Density of states near the Fermi level, volume per atom and density in elemental crystals

For 10 elemental crystals, density of states near the Fermi level, volume per atom and density were calculated with WC, using Quantum ESPRESSO 7.5. The results are collected below.

\begin{tabular}{lrrr}
\hline
crystal & DOS within 0.2 eV of the Fermi level (states/eV per atom) & volume per atom (Å³) & density (g/cm³) \\
\hline
Ir (fcc) & 0.917 & 14.18 & 22.51 \\
Pt (fcc) & 1.803 & 15.12 & 21.42 \\
Ir (Fd-3m) & 1.748 & 15.26 & 20.91 \\
Ni (bcc) & 1.714 & 10.49 & 9.29 \\
Sn (bcc) & 0.573 & 26.15 & 7.54 \\
Sn (I4/mmm) & 0.518 & 26.39 & 7.47 \\
In (I4/mmm) & 0.430 & 25.63 & 7.44 \\
Sn (Ia-3) & 0.312 & 31.41 & 6.28 \\
Sn (diamond) & 0.066 & 34.73 & 5.68 \\
Si (I4\_1/amd) & 0.362 & 15.23 & 3.06 \\
\hline
\end{tabular}

Most crystals with a larger volume per atom have a lower density of states near the Fermi level, with some exceptions. The trend does not always hold. Sn (bcc) has a larger volume per atom than Si (26.15 Å³ against 15.23 Å³), yet its density of states near the Fermi level is higher: 0.573 states/eV per atom compared with 0.362 states/eV per atom.

The tendency likewise fails for Pt and Ni. With 15.12 Å³ against 10.49 Å³, Pt has the larger volume per atom, while its density of states near the Fermi level (1.803 states/eV per atom) is higher than that of Ni (1.714 states/eV per atom). Pt and Si nearly match in volume per atom (15.12 Å³ and 15.23 Å³), whereas their densities of states near the Fermi level stand clearly apart at 1.803 states/eV per atom and 0.362 states/eV per atom. A mean volume per atom of 29.67 Å³ holds for the 4 crystals that contain tin. The rest average 15.98 Å³.